The table lists electron affinity, ionisation energy, minimum direct gap and mean nearest-neighbour distance for 7 films that contain sulfur. All values were calculated with PBE+D3(BJ) in CP2K.

| crystal | crystal structure | film | electron affinity (eV) | ionisation energy (eV) | minimum direct gap (eV) | mean nearest-neighbour distance (Å) |
|---|---|---|---|---|---|---|
| Zn3SO2(100) | Imm2 | 3.5 Å | 3.606 | 6.2 | 2.66 | 1.959 |
| AlAgSeS(010) | Cc | 8.3 Å | 3.978 | 5.8 | 1.97 | 2.358 |
| ZnCdSeS(11-20) | R3m | 6.1 Å | 3.970 | 5.8 | 1.82 | 2.380 |
| ZnCdTeS(110) | – | 9 Å, S at the surface | 4.376 | 5.4 | 1.07 | 2.471 |
| CdS(10-10) | wurtzite | 10.7 Å | 4.434 | 5.9 | 1.48 | 2.503 |
| CsGaS2(001) | C2/c | 8.3 Å | 2.682 | 5.2 | 2.56 | 2.554 |
| SrS(001) | rock salt | 9.0 Å | 1.572 | 4.5 | 2.94 | 2.988 |

As a rule, the minimum direct gap is smaller in crystals whose electron affinity is larger. Zn3SO2(100) and CsGaS2(001) are an example of an exception. Although the electron affinity of Zn3SO2(100) is larger, at 3.606 eV against 2.682 eV, its minimum direct gap is larger, at 2.66 eV against 2.56 eV. For CdS(10-10), the electron affinity is 4.434 eV. No other crystal in the table reaches this value. At the other end, SrS(001) has the smallest electron affinity, 1.572 eV. The 3 crystals that contain cadmium have a mean electron affinity of 4.260 eV. The other crystals have a mean electron affinity of 2.960 eV.